Calculations with G0W0@PBE in VASP were carried out for 9 crystals of space group R-3, and the resulting minimum direct gaps are tabulated below. Relaxation of the crystal structures had been carried out with PBE in advance. The mean atomic mass column follows directly from the formula, not from the calculations.

```
crystal    minimum direct gap (eV)  mean atomic mass (u)
MgSnB2O6                       5.9                 26.06
LiNbO3                         5.7                 29.57
AlGaO3                         6.0                 28.94
AlGaF6                        10.2                 26.34
WTeO6                          3.4                 50.93
MoSnH2O6                       2.8                 31.27
Ba2LaSbO6                      5.6                 63.13
Li2TaNbO6                      4.2                 38.37
C                              6.0                 12.01
```

The minimum direct gap ranges from 2.8 eV for MoSnH2O6 to 10.2 eV for AlGaF6. The mean atomic mass mostly decreases as the minimum direct gap increases. This does not hold for Ba2LaSbO6 and MoSnH2O6. The minimum direct gap of Ba2LaSbO6 is larger, 5.6 eV against 2.8 eV, while its mean atomic mass is higher, 63.13 u against 31.27 u. A similar minimum direct gap does not imply a similar mean atomic mass: LiNbO3 and Ba2LaSbO6 have 5.7 eV and 5.6 eV but 29.57 u and 63.13 u.